Elastic constant C11, bulk modulus and minimum optical phonon frequency of crystals of three elements

The elastic constant C11, bulk modulus and minimum optical phonon frequency of 16 crystals of three elements in this table come from MACE-MPA-0 calculations in MACE.

```
crystal    structure  C11 (GPa)  bulk modulus (GPa)  min. optical phonon at Γ (cm⁻¹)
MnSnSe3           R3         66                  32                               53
TaMoN2      P6_3/mmc        662                 423                               81
GaInP2         P-4m2        127                  74                               80
Lu3MgO         Pm-3m        109                  81                               81
Cu3AuSn4       P-3m1         94                  71                               51
Na5AuSb2        R-3m         41                  24                               36
Hf2Ti2N3         R3m        421                 226                               82
ZrNb2H4       I4_1/a        266                 179                              119
Ge3Sn3As8       R-3m         71                  53                              −36
AgPd2Sn       P4/mmm        145                 106                               60
TiAlRu2      Heusler        393                 199                              200
Al8P7N           R3m        142                  98                               48
Fe5Co4Pt      P4/mmm        279                 206                               66
Si4GeC          P3m1        115                  85                               81
InAgSb2        P-6m2         57                  51                               32
Al2CuIr      Heusler        202                 189                               94
```

The minimum optical phonon frequency is highest for TiAlRu2, at 200 cm⁻¹, and lowest for Ge3Sn3As8, at −36 cm⁻¹. Crystals with a higher minimum optical phonon frequency mostly have a higher elastic constant C11 as well. The trend fails for Lu3MgO against AgPd2Sn. Minimum optical phonon frequency: 81 cm⁻¹ and 60 cm⁻¹. Elastic constant C11: 109 GPa and 145 GPa. So Lu3MgO has the higher minimum optical phonon frequency, yet its elastic constant C11 is lower. 3 crystals here contain aluminium. Their minimum optical phonon frequency averages 114 cm⁻¹, against 60 cm⁻¹ for the others. With almost equal minimum optical phonon frequency (82 cm⁻¹ and 81 cm⁻¹), Hf2Ti2N3 and Si4GeC still differ in elastic constant C11, at 421 GPa and 115 GPa. The table lists imaginary phonon frequencies as negative numbers. Any negative value shows that this form of the structure is not stable.